### Selenium vacancies: calculated outward shift of the neighbours and gap between filled and empty levels

Listed are 14 selenium vacancies with their outward shift of the neighbours and gap between filled and empty levels, as calculated by PBEsol in VASP.

\begin{tabular}{lrrrr}
\hline
crystal & crystal structure & defect & mean outward shift of neighbours (Å) & gap between filled and empty levels (eV) \\
\hline
ZrSe2 & Pca2\_1 & Se vacancy (3-fold site), cell of 23 atoms & 0.211 & 0.00 \\
Pb2SeS & Pmmm & Se vacancy, +0.75\% biaxial strain in the (100) plane, cell of 31 atoms & -0.097 & 0.00 \\
ZrHfTe2Se2 & P2/m & Se vacancy, cell of 23 atoms & 0.355 & 0.00 \\
Pt4TeSe4S3 & P3m1 & Se vacancy (site 2 of 2), cell of 35 atoms & -0.009 & 0.00 \\
SnPbSe2 & P4/mmm & Se vacancy (next to 2 Pb and 4 Sn), cell of 31 atoms & -0.090 & 0.00 \\
ZrSeO & P4/nmm & Se vacancy, cell of 23 atoms & -0.035 & 0.00 \\
Pb4SeS3 & Pm-3m & Se vacancy, cell of 31 atoms & -0.114 & 0.00 \\
CdHgTeSe & P3m1 & Se vacancy, cell of 35 atoms & -0.154 & 0.09 \\
PtSe2 & – & Se vacancy, sheet, cell of 35 atoms & -0.023 & 0.70 \\
Al2GaInSe6 & Pm & Se vacancy (site 5 of 6), cell of 29 atoms & 0.001 & 0.75 \\
ZnCd3Se2S2 & P3m1 & Se vacancy (next to 4 Cd), cell of 31 atoms & -0.247 & 0.95 \\
Cd2SeS & R3m & Se vacancy (site 1 of 2), cell of 31 atoms & -0.308 & 0.96 \\
Cd6TeSe5 & R3 & Se vacancy (site 3 of 3), cell of 23 atoms & -0.335 & 0.99 \\
CdSe & wurtzite & Se vacancy, cell of 35 atoms & -0.310 & 1.15 \\
\hline
\end{tabular}

At the ends of the range of the outward shift of the neighbours stand the Se vacancy in ZrHfTe2Se2 (0.355 Å) and the Se vacancy in Cd6TeSe5 (-0.335 Å). On the whole, the outward shift of the neighbours is smaller where the gap between filled and empty levels is larger, although the tendency is not strict. The tendency does not hold for the Se vacancy in Al2GaInSe6 compared with the Se vacancy in Pb4SeS3. With gap between filled and empty levels values of 0.75 eV and 0.00 eV, their outward shifts of the neighbours are 0.001 Å and -0.114 Å, so the outward shift of the neighbours of the Se vacancy in Al2GaInSe6 is larger. If the table is divided, the 3 crystals that contain zirconium give a mean outward shift of the neighbours of 0.177 Å, and the others give -0.153 Å.